## Crystals of space group P-6m2 that contain oxygen: volume per atom, elastic constant C33 and electronic permittivity

The table holds calculated volume per atom, elastic constant C33 and electronic permittivity of 7 crystals of space group P-6m2 that contain oxygen. Method: PBEsol. Program: VASP. The mean atomic mass is not a calculated result. It follows from the formula.

```
crystal    mean atomic mass (u)  volume per atom (Å³)  C33 (GPa)  electronic relative permittivity
GaInBi2O6                  69.8                14.351     194.53                               6.0
CaPbO2                     69.8                15.396     247.86                               6.5
Lu2GaInO6                  63.0                12.614     233.05                               4.2
AlGaIn2O6                  42.2                11.257     298.22                               4.2
SrCaO2                     39.9                15.085     270.11                               4.0
Al2CuAgO4                  36.2                10.443     535.26                               5.8
MgZnO2                     30.4                11.193     224.40                               3.9
```

The electronic permittivity is highest for CaPbO2 (6.5) and lowest for MgZnO2 (3.9). Where the mean atomic mass is higher, the electronic permittivity is mostly higher too. Lu2GaInO6 and Al2CuAgO4 break the trend. The mean atomic mass is higher for Lu2GaInO6 (63.0 u) than for Al2CuAgO4 (36.2 u). The electronic permittivity is lower for Lu2GaInO6 (4.2) than for Al2CuAgO4 (5.8).